Point defects in crystals that contain silicon: calculated distance to the site's neighbours and density of states near the Fermi level

This table covers 13 point defects in crystals that contain silicon. The columns give distance to the site's neighbours and density of states near the Fermi level, calculated with PBE using VASP.

| crystal | crystal structure | defect | mean distance to neighbours (Å) | DOS within 0.4 eV of the Fermi level (states/eV per atom) |
|---|---|---|---|---|
| Si6SnC | R3m | Sb-doped, cell of 32 atoms | 2.729 | 0.127 |
| Si2Sn | Cm | 4.17% P | 2.482 | 0.152 |
| Ti2SiGe | Pmmm | 25% Al | 2.809 | 0.659 |
| VNiSi | P-62m | 16.7% Sb | 2.564 | 0.938 |
| ScNiSi | Pnma | 25% Hf | 2.982 | 0.556 |
| TiSi2 | Fddd | 25% Hf | 2.756 | 0.351 |
| Si3C | P-4m2 | 16.7% Sb | 2.520 | 0.236 |
| Ti2Mo2SiC3 | P6_3/mmc | 25% Hf | 2.278 | 0.393 |
| NiSi2 | fluorite | Pd-doped, cell of 24 atoms | 2.463 | 0.309 |
| Si7C | Amm2 | Mg-doped, cell of 32 atoms | 2.558 | 0.150 |
| W3Mo2Si6Ge4 | I4mm | 12.5% As | 2.742 | 0.225 |
| Co3NiSi8 | Cmmm | 12.5% Ge | 2.372 | 0.300 |
| Pd2Si | P-62m | Ge-doped, cell of 27 atoms | 2.547 | 0.224 |

Of all entries, ScNiSi with 25% Hf has the largest distance to the site's neighbours (2.982 Å). Ti2Mo2SiC3 with 25% Hf has the smallest (2.278 Å). In these data, the distance to the site's neighbours does not follow the density of states near the Fermi level in any clear way.